# Table of net spin moment per atom, degree of spin polarisation near the Fermi level and density of states near the Fermi level for crystals of space group Pmmm

For 12 crystals of space group Pmmm I have put together the net spin moment per atom, degree of spin polarisation near the Fermi level and density of states near the Fermi level below. None of these numbers are measured. They come from r2SCAN calculations run in the unnamed plane-wave code. For the crystal structures, a relaxation with another method, PBEsol, was done first.

| crystal | net moment per atom (μB) | degree of spin polarisation (%) | DOS within 0.2 eV of the Fermi level (states/eV per atom) |
|---|---|---|---|
| Ni3Pd | 0.679 | 78 | 1.193 |
| FeCo2Pt | 1.748 | 67 | 0.810 |
| CoPd | 1.108 | 65 | 0.794 |
| Fe2Ni3Ru3 | 0.980 | 3 | 0.785 |
| Fe2Co3Ni2Pt | 1.622 | 54 | 0.616 |
| CoCuPt2 | 0.669 | 44 | 0.578 |
| FeCoNiPt | 1.485 | 41 | 0.477 |
| Cd2Co3Ni3N2 | 0.481 | 52 | 0.462 |
| MnFeNi3Pd3 | 1.288 | 44 | 0.462 |
| ScCoH2 | 0.186 | 20 | 0.433 |
| Fe2CoNi5 | 1.410 | 36 | 0.397 |
| ScCrH2 | 0.587 | 7 | 0.288 |

The degree of spin polarisation near the Fermi level is highest for Ni3Pd (78 %) and lowest for Fe2Ni3Ru3 (3 %). As a rough guide, the crystals whose degree of spin polarisation near the Fermi level is higher are mostly also the ones whose density of states near the Fermi level is higher. Compare Cd2Co3Ni3N2 with Fe2Ni3Ru3: the degree of spin polarisation near the Fermi level is 52 % for Cd2Co3Ni3N2 and 3 % for Fe2Ni3Ru3, so Cd2Co3Ni3N2 has the higher degree of spin polarisation near the Fermi level. Even so, its density of states near the Fermi level of 0.462 states/eV per atom is lower than the 0.785 states/eV per atom of Fe2Ni3Ru3. If you separate out the 3 crystals that contain palladium, their mean degree of spin polarisation near the Fermi level is 62 %, compared with 36 % for the rest.